The table lists change in volume per atom and distance to the site's neighbours for 10 point defects in crystals that contain silicon, calculated with SevenNet-0 in SevenNet.

```
crystal	crystal structure	defect	change in volume (%)	mean distance to neighbours (Å)
PtSi	Pnma	6.25% Zr	1.62	2.846
Mo2Si3Ge	Amm2	8.33% In	2.46	2.755
SiGe3	P3m1	12.5% Bi, −0.75% biaxial strain in the (0001) plane	1.78	2.703
WSi2	P6_222	Mo-doped, cell of 27 atoms	-0.10	2.640
PdPt3Si3Ge	Pm	8.33% Al	0.33	2.636
Si	R-3m	3.12% P, −2% biaxial strain in the (111) plane	-0.22	2.347
VSiC2	P3m1	25% P	9.05	2.331
HfSiC2	P3m1	12.5% Ga	1.03	2.076
SiC	I-4m2	N-doped, +1% biaxial strain in the (001) plane, cell of 32 atoms	-0.39	1.911
SiO2	C2	12.5% Ga	2.84	1.838
```

The distance to the site's neighbours and the change in volume per atom show no clear relation in this table. Of the crystals listed, PtSi with 6.25% Zr has the largest distance to the site's neighbours (2.846 Å) and SiO2 with 12.5% Ga the smallest distance to the site's neighbours (1.838 Å).